The distance to the site's neighbours and change in volume per atom of 14 point defects in crystals that contain manganese were computed in SevenNet 0.13.0 at the SevenNet-0 level and are listed here.

```
crystal    crystal structure                      defect  mean distance to neighbours (Å)  change in volume (%)
Mn2AlAs                 P2_1                    12.5% Si                            2.679                 -0.69
NaMnO2                  P2/c  Mg-doped, cell of 32 atoms                            2.223                 -2.04
MnAlIn                  Fmmm                      25% Ge                            2.782                  0.49
MnSe                    R-3m  Fe-doped, cell of 28 atoms                            2.712                 -0.84
MnPt                  P4/mmm  Zn-doped, cell of 32 atoms                            2.793                 -0.29
CaMnSi                P4/nmm  Ga-doped, cell of 24 atoms                            2.518                  1.27
MnZn5O6                 P3m1                    6.67% Ga                            1.910                  0.77
Mn3O4               I4_1/amd   N-doped, cell of 28 atoms                            1.985                 -0.35
MgMnO2                  C2/m  Fe-doped, cell of 32 atoms                            2.213                 -0.76
Mn2AlB2                 Cmmm                       25% C                            1.632                  1.09
MnSO4                   Cmcm                     4.17% N                            1.557                 -1.03
Mn3Si                  Fm-3m                    12.5% Ge                            2.488                  0.56
MnN2O6                  Pa-3  Cr-doped, cell of 36 atoms                            2.083                 -0.83
Mn2Fe3Ni7               Fmmm                    14.3% Ag                            2.635                  5.99
```

- The largest distance to the site's neighbours in the table belongs to Zn-doped MnPt, at 2.793 Å, and the smallest to MnSO4 with 4.17% N, at 1.557 Å.
- In this table, the change in volume per atom and the distance to the site's neighbours show no clear relation.
- With almost equal changes in volume per atom of -0.84 % and -0.83 %, the crystals Fe-doped MnSe and Cr-doped MnN2O6 still differ in distance to the site's neighbours, at 2.712 Å and 2.083 Å.